Using PBEsol in FLEUR MaX-R8.1, we calculated the minimum direct gaps of 8 crystals of two elements, and the results are collected in the table below. The crystal structures had already been relaxed with PBE before these calculations were made. Mean atomic masses come straight from the formulae rather than from the calculations.

\begin{tabular}{lrrr}
\hline
crystal & structure & mean atomic mass (u) & minimum direct gap (eV) \\
\hline
Al2O3 & R-3 & 20.4 & 5.6 \\
LiCl & wurtzite & 21.2 & 5.7 \\
CaF2 & fluorite & 26.0 & 7.2 \\
ZrO2 & P4\_2/nmc & 41.1 & 4.1 \\
BeSe & wurtzite & 44.0 & 3.9 \\
Y2O3 & P6/mmm & 45.2 & 2.1 \\
ZnS & wurtzite & 48.7 & 1.9 \\
InP & R-3m & 72.9 & 0.4 \\
\hline
\end{tabular}

Where the mean atomic mass is higher, the minimum direct gap is usually smaller. The comparison of CaF2 with Al2O3 goes against the trend. With 26.0 u to 20.4 u, CaF2 has the higher mean atomic mass, but with 7.2 eV to 5.6 eV, its minimum direct gap is the larger of the two. The minimum direct gap spans the range from 0.4 eV for InP to 7.2 eV for CaF2.